The following table gives calculated values for 10 crystals that contain caesium: the density, formation energy, mean nearest-neighbour distance and band gap, obtained with r2SCAN in VASP 6.6.1.

| crystal | density (g/cm³) | formation energy (eV/atom) | mean nearest-neighbour distance (Å) | band gap (eV) |
|---|---|---|---|---|
| Cs2Y2S3O (Pm) | 4.28 | -2.297 | 2.7241 | 2.341 |
| Cs2NaSbCl6 (Fm-3m) | 3.32 | -1.794 | 2.8871 | 3.395 |
| Cs2Rb2Br2O (I4/mmm) | 3.54 | -1.643 | 2.9646 | 0.682 |
| Cs2Cd2Br5Cl (I4/mmm) | 4.62 | -1.611 | 2.9524 | 1.512 |
| CsTaSe3 (P6_3mc) | 5.78 | -1.176 | 2.7284 | 0.272 |
| CsAg2Cl3 (Cmcm) | 4.08 | -1.155 | 2.7343 | 2.808 |
| Cs2AuPI6 (P4/mmm) | 5.35 | -0.861 | 3.0616 | 0.000 |
| CsSb (P2_12_12_1) | 4.37 | -0.612 | 3.3544 | 0.791 |
| CsHgMoS4 (F-43m) | 2.71 | -0.447 | 2.6016 | 0.000 |
| Cs5Cd2As3 (I4/mmm) | 5.07 | -0.286 | 3.3783 | 0.000 |

Crystals with a larger band gap tend to have a lower formation energy, though not without exception. An exception can be seen in CsAg2Cl3 and Cs2Rb2Br2O. With a band gap of 2.808 eV against 0.682 eV, CsAg2Cl3 has the larger band gap, and still its formation energy is higher: -1.155 eV/atom against -1.643 eV/atom for Cs2Rb2Br2O. The 3 crystals that contain chlorine have a mean band gap of 2.572 eV. For the others, the mean is 0.584 eV.